For this exercise we take 10 crystals that contain gallium and tabulate their formation energy and shear modulus, values that were calculated with PET-MAD-S 1.6 using UPET. Unlike the other columns, the mean atomic mass needs no calculation of this kind, since it follows from the formula. It should be kept in mind that such calculations cannot tell us whether every one of these crystals can be made. Some are known only on paper.

```
crystal      structure  mean atomic mass (u)  formation energy (eV/atom)  shear modulus (GPa)
AlGaInH9          P3m1                    18                       0.202                 35.9
GaIn4BAs3P3         Cm                    71                      -0.258                 36.8
AlGa2BAs4           Pm                    60                      -0.292                 53.5
Ga5Sb3P2          Imm2                    78                      -0.297                 36.9
Ga3As2N         Cmc2_1                    62                      -0.364                 55.5
Al3Ga2SbAs4        R3m                    64                      -0.486                 38.2
AlGa2AsN2         P3m1                    45                      -0.548                 56.8
Al3Ga4P7           R3m                    41                      -0.615                 48.2
Y3ScGa2N6           Cm                    45                      -1.366                 45.2
YScGaN3           P3m1                    41                      -1.397                 83.8
```

The shear modulus and the formation energy tend to move in opposite directions: where the shear modulus is higher, the formation energy is usually lower. A case that runs against it is AlGa2BAs4, whose shear modulus of 53.5 GPa exceeds the 38.2 GPa of Al3Ga2SbAs4, while its formation energy of -0.292 eV/atom is higher than the value for Al3Ga2SbAs4, -0.486 eV/atom.